The table lists 15 films with (001) faces with their band gap, electron affinity and ionisation energy, calculated with PBE in GPAW. Geometries: relaxed earlier with PBEsol.

```
crystal,crystal structure,film,band gap (eV),electron affinity (eV),ionisation energy (eV)
ZrO2(001),I4_1/amd,10.7 Å,3.2,2.722,5.927
YNbO4(001),P2/c,10.5 Å,3.5,3.674,7.176
BaO(001),rock salt,8.4 Å,2.0,1.120,3.079
TaInO4(001),–,"8 Å, O at the surface",2.6,3.920,6.568
GeO2(001),P4_12_12,9.0 Å,2.2,5.814,8.064
ZnO(001),rock salt,6.4 Å,0.8,4.274,5.051
GaN(001),rock salt,12.7 Å,0.3,4.413,4.679
YGaO3(001),C2/m,12.0 Å,1.9,4.614,6.527
Si3Ge(001),P2/m,"13.4 Å, H-capped",0.8,3.541,4.308
TeO2(001),P4_12_12,9.3 Å,2.3,2.423,4.764
TiO2(001),P2_1/c,4.9 Å,2.8,4.692,7.450
LiAlO2(001),P4_12_12,9.4 Å,3.9,2.415,6.285
PbTe(001),rock salt,16.1 Å,0.8,3.708,4.492
SiO2(001),rutile,8.1 Å,2.6,4.155,6.760
SiGeO4(001),P2_1,14.1 Å,2.9,5.125,8.071
```

Of all entries, the electron affinity is largest for GeO2(001), at 5.814 eV, and smallest for BaO(001), at 1.120 eV. As a rule, the electron affinity rises with the ionisation energy in this table.

An exception is YNbO4(001): its ionisation energy is higher than that of GaN(001) (7.176 eV against 4.679 eV), yet its electron affinity is smaller (3.674 eV against 4.413 eV). Similar ionisation energy, different electron affinity: GaN(001) has 4.679 eV and 4.413 eV, TeO2(001) has 4.764 eV and 2.423 eV. A mean electron affinity of 4.827 eV is found for the 3 crystals that contain germanium, against 3.511 eV for the rest.